**Films that contain nitrogen: electron affinity and minimum direct gap**

The electron affinity and minimum direct gap tabulated here were calculated for 9 films that contain nitrogen. The calculations used PBE+D3 and were run in SIESTA. The crystal structures were relaxed beforehand with PBE, a different method from the one used for the values here.

```
crystal         crystal structure    film  electron affinity (eV)  minimum direct gap (eV)
AlN(11-20)               wurtzite   6.3 Å                    2.95                      2.8
AlCuNCl(11-20)               P3m1   4.9 Å                    3.90                      1.1
Si3N4(0001)                P6_3/m   4.4 Å                    4.64                      1.2
Al2InN3(11-20)               P3m1   8.1 Å                    3.97                      1.1
GaAlN2(010)                    Cm   6.3 Å                    3.50                      2.3
GaN(10-10)               wurtzite  11.2 Å                    4.02                      1.6
ZnGeN2(100)                Pna2_1  11.0 Å                    4.14                      1.1
Mg2SiSnN4(100)                I-4   4.7 Å                    3.52                      0.9
NaGeN(11-20)               P6_3mc   6.2 Å                    2.12                      0.9
```

In this table the minimum direct gap and the electron affinity vary without any obvious connection to one another. At 4.64 eV, the electron affinity of Si3N4(0001) exceeds that of every other entry, and at 2.12 eV, the electron affinity of NaGeN(11-20) is below all the rest.